Worked example: mean nearest-neighbour distance and refractive index of crystals that contain phosphorus

Using the unnamed code at the r2SCAN+D3(BJ) level, we computed the mean nearest-neighbour distance and refractive index of 9 crystals that contain phosphorus. The table collects these results. Mind that the mean atomic mass was not calculated in the same sense as the other columns: it is fixed by the chemical formula.

```
crystal     structure  mean nearest-neighbour distance (Å)  long-wavelength refractive index  mean atomic mass (u)
InPSe2S2           C2                                2.179                               2.4                  61.3
Mg3P2           Pn-3m                                2.579                               2.6                  27.0
AlP       zinc blende                                2.363                               2.7                  29.0
BP           wurtzite                                1.951                               2.9                  20.9
CdP2           Pna2_1                                2.288                               3.0                  58.1
B2AsP              Cm                                1.980                               3.0                  31.9
MgGeAsP    I2_12_12_1                                2.406                               3.0                  50.7
GaBP2              Cm                                2.065                               3.1                  35.6
GaAlP2            R3m                                2.291                               3.2                  39.7
```

The refractive index ranges from 2.4 for InPSe2S2 to 3.2 for GaAlP2. Knowing the mean nearest-neighbour distance of a crystal here tells us little about its refractive index.